We calculated the density and volume per atom of 17 crystals that contain selenium with PBE+D3(BJ) in GPAW, and the table collects the results. Only the mean atomic mass is taken from the formula. The other values are calculated.

\begin{tabular}{lrrrr}
\hline
crystal & structure & mean atomic mass (u) & density (g/cm³) & volume per atom (Å³) \\
\hline
Ga6Te2Se3S & P321 & 78.54 & 5.0 & 25.930 \\
Sc2Sb2Te5Se & Cm & 105.04 & 6.3 & 27.675 \\
ReMoSeS3 & P3m1 & 76.22 & 7.1 & 17.780 \\
In2TeSe & R3m & 109.05 & 5.7 & 31.766 \\
Mo2SeS3 & P-6m2 & 61.18 & 5.7 & 17.828 \\
W2SeS3 & Pmc2\_1 & 90.47 & 8.3 & 18.016 \\
Pd3TeSe5 & P3m1 & 93.52 & 7.8 & 19.986 \\
Bi2Se & P-3m1 & 165.64 & 9.1 & 30.158 \\
GaCuSeS & P3m1 & 61.08 & 4.8 & 21.214 \\
SiSe2 & P6\_3/mmc & 62.01 & 5.2 & 19.705 \\
TiW2MoSe8 & Pmm2 & 95.27 & 7.9 & 19.994 \\
GaTlTeSe & P6\_3mc & 120.17 & 6.7 & 29.860 \\
Bi6TeSe5 & P3m1 & 148.03 & 8.3 & 29.768 \\
Nb3ReSe4S4 & P3m1 & 75.75 & 6.5 & 19.404 \\
TaW2MoSe8 & P-6m2 & 106.36 & 8.8 & 20.128 \\
HgSe & zinc blende & 139.78 & 7.9 & 29.562 \\
TaWTeSe3 & P3m1 & 121.55 & 9.3 & 21.591 \\
\hline
\end{tabular}

Crystals with a higher mean atomic mass mostly have a larger volume per atom as well. W2SeS3 and GaCuSeS go against this tendency: W2SeS3 has the higher mean atomic mass (90.47 u against 61.08 u), yet its volume per atom, 18.016 Å³, is smaller than that of GaCuSeS, 21.214 Å³.

TiW2MoSe8 and Ga6Te2Se3S form a further exception: TiW2MoSe8 has the higher mean atomic mass (95.27 u against 78.54 u), yet its volume per atom of 19.994 Å³ is smaller than the 25.930 Å³ of Ga6Te2Se3S. The volume per atom ranges from 17.780 Å³ for ReMoSeS3 to 31.766 Å³ for In2TeSe.